Gathered in the table are 8 crystals of space group I-42d, together with their mean nearest-neighbour distance and lattice parameter c as calculated with VASP using SOGGA.

<table>
<tr><th>crystal</th><th>mean nearest-neighbour distance (Å)</th><th>c (Å)</th></tr>
<tr><td>CuInS2</td><td>2.324</td><td>11.01</td></tr>
<tr><td>CdGeP2</td><td>2.377</td><td>10.79</td></tr>
<tr><td>InCuSe2</td><td>2.441</td><td>11.56</td></tr>
<tr><td>CdGeAs2</td><td>2.484</td><td>11.26</td></tr>
<tr><td>NaGaSe2</td><td>2.520</td><td>9.16</td></tr>
<tr><td>InAgSe2</td><td>2.596</td><td>11.84</td></tr>
<tr><td>GaAgTe2</td><td>2.651</td><td>12.08</td></tr>
<tr><td>AgInTe2</td><td>2.749</td><td>12.72</td></tr>
</table>

In most of these crystals a larger mean nearest-neighbour distance is matched by a larger lattice parameter c, although this holds as a tendency rather than a rule. One departure from the trend concerns NaGaSe2 and CuInS2. Although the mean nearest-neighbour distance of NaGaSe2 is larger, at 2.520 Å compared with 2.324 Å, its lattice parameter c is smaller, 9.16 Å against 11.01 Å.